# Table of outward shift of the neighbours and maximum shift of a host atom for phosphorus vacancies

This table contains 18 phosphorus vacancies. Their outward shift of the neighbours and maximum shift of a host atom were computed with r2SCAN in the unnamed plane-wave code.

```
crystal      crystal structure                                               defect  mean outward shift of neighbours (Å)  max. shift of a host atom (Å)
CuP2                    P2_1/c            P vacancy (4-fold site), cell of 23 atoms                                 0.035                           0.51
NbP                     I4_1md                          P vacancy, cell of 35 atoms                                 0.018                           0.05
CaZnNiP2                 I-4m2                          P vacancy, cell of 24 atoms                                -0.209                           0.67
LiNiP2O7                    C2                          P vacancy, cell of 32 atoms                                -0.145                           1.23
Cu4SnP10                   R3m            P vacancy (site 4 of 4), cell of 29 atoms                                -0.030                           0.43
CaCuP                 P6_3/mmc                          P vacancy, cell of 23 atoms                                 0.132                           0.13
AlIn5Sb2P4                P3m1            P vacancy (site 1 of 4), cell of 35 atoms                                -0.426                           1.53
Ga6AsP5                   P3m1            P vacancy (site 2 of 5), cell of 35 atoms                                -0.178                           0.25
MoPBr                        –                   P vacancy, sheet, cell of 35 atoms                                 0.073                           0.34
Ga3In2P3S3                Pmm2           P vacancy (next to 4 Ga), cell of 32 atoms                                -0.211                           0.55
AlGa3InP5                  R3m            P vacancy (site 3 of 5), cell of 39 atoms                                -0.117                           0.44
Al2Ga4InP7                 R3m            P vacancy (site 1 of 7), cell of 41 atoms                                -0.217                           0.75
NbPS                      Immm                          P vacancy, cell of 29 atoms                                -0.012                           0.30
AlP                  NiAs type                          P vacancy, cell of 47 atoms                                 0.054                           0.07
Ca3Zn2Cu2P4              P-3m1            P vacancy (3-fold site), cell of 32 atoms                                 0.029                           0.05
AlGa2In2P5                  Cm  P vacancy (next to 2 Ga and 2 In), cell of 29 atoms                                -0.164                           0.48
GaIn3P4                   Amm2  P vacancy (next to 1 Ga and 3 In), cell of 31 atoms                                -0.140                           0.72
Al2In2PN3                   Cm                          P vacancy, cell of 31 atoms                                -0.139                           0.46
```

As a rule, crystals whose maximum shift of a host atom is larger have a smaller outward shift of the neighbours. The tendency is not followed by the P vacancy in CuP2 and the P vacancy in Ga6AsP5. Although the maximum shift of a host atom of the P vacancy in CuP2 is larger (0.51 Å against 0.25 Å), its outward shift of the neighbours is larger than that of the P vacancy in Ga6AsP5 (0.035 Å against -0.178 Å).